Crystals of space group R3: lattice parameter c, density of states near the Fermi level and density

The table lists lattice parameter c, density of states near the Fermi level and density for 11 crystals of space group R3, calculated at the rev-vdW-DF2 level with VASP.

| crystal | c (Å) | DOS within 0.2 eV of the Fermi level (states/eV per atom) | density (g/cm³) |
|---|---|---|---|
| HfPtMoSe6 | 18.079 | 0.79 | 7.8 |
| CoSnCl6 | 17.340 | 0.82 | 3.4 |
| TiTaSnS6 | 17.074 | 0.21 | 4.7 |
| Ni2Bi2Se3S3 | 19.053 | 0.65 | 6.5 |
| LiTaAuCl6 | 17.420 | 0.63 | 4.8 |
| CrRuBr3Cl3 | 17.481 | 0.76 | 4.4 |
| Co2P2Se3S3 | 18.160 | 0.21 | 4.5 |
| LiTaAuI6 | 19.781 | 0.65 | 6.3 |
| LiTaAuBr6 | 18.374 | 0.63 | 5.9 |
| MnCrBr3Cl3 | 17.715 | 0.65 | 3.9 |
| Ni2Sb2Se3S3 | 19.541 | 0.59 | 5.3 |

A mean density of states near the Fermi level of 0.41 states/eV per atom holds for the 4 crystals that contain sulfur, compared with 0.70 states/eV per atom for the others. Across the table, the density of states near the Fermi level gives little indication of the lattice parameter c.